### Density of states near the Fermi level and maximum shift of a host atom for a set of point defects in crystals that contain molybdenum

Below, 14 point defects in crystals that contain molybdenum are listed together with their density of states near the Fermi level and maximum shift of a host atom. All values were computed in VASP 6.6.1 with PBE.

| crystal | crystal structure | defect | DOS within 0.4 eV of the Fermi level (states/eV per atom) | max. shift of a host atom (Å) |
|---|---|---|---|---|
| Zr4MoC5 | R-3m | Zr vacancy (site 1 of 2), cell of 29 atoms | 0.287 | 0.274 |
| HfMoN2 | P-6m2 | C interstitial, cell of 37 atoms | 0.296 | 0.776 |
| NbMoN2 | P6_3/mmc | Nb-on-Mo antisite, cell of 32 atoms | 0.299 | 0.014 |
| NbWMoSi6 | I4mm | Si vacancy (next to 4 Mo, 5 Si and 1 W), cell of 35 atoms | 0.344 | 0.140 |
| TaMoN | P4/nmm | Ta vacancy, cell of 23 atoms | 0.383 | 0.100 |
| Hf2Mo2C3 | R3m | O interstitial, cell of 29 atoms | 0.397 | 0.187 |
| TaPt4MoSi6 | Pm | Mo-on-Pt antisite (site 2 of 4), cell of 24 atoms | 0.406 | 0.116 |
| ZrMoTe8 | P422 | Mo vacancy, cell of 39 atoms | 0.427 | 0.294 |
| MoN | P6_3mc | N interstitial, cell of 33 atoms | 0.429 | 0.350 |
| WMo7N8 | Cm | Mo vacancy (site 3 of 5), cell of 31 atoms | 0.455 | 0.168 |
| TiMo3N4 | P-6m2 | N vacancy (next to 6 Mo), +1.5% biaxial strain in the (0001) plane, cell of 31 atoms | 0.507 | 0.068 |
| TiMoC | P3m1 | C vacancy, cell of 26 atoms | 0.688 | 0.120 |
| RuMoP | P-62m | P vacancy (9-fold site), cell of 26 atoms | 0.777 | 0.381 |
| CoRu2Mo | P4/mmm | Co vacancy, cell of 31 atoms | 0.958 | 0.029 |

With 0.958 states/eV per atom, the Co vacancy in CoRu2Mo has the highest density of states near the Fermi level of all entries, whereas the density of states near the Fermi level of the Zr vacancy in Zr4MoC5, 0.287 states/eV per atom, is the lowest. No clear relation between density of states near the Fermi level and maximum shift of a host atom is apparent in this table. Although the density of states near the Fermi level of the C interstitial in HfMoN2, 0.296 states/eV per atom, is almost equal to that of the Nb-on-Mo antisite in NbMoN2, 0.299 states/eV per atom, their maximum shifts of a host atom differ clearly, at 0.776 Å and 0.014 Å.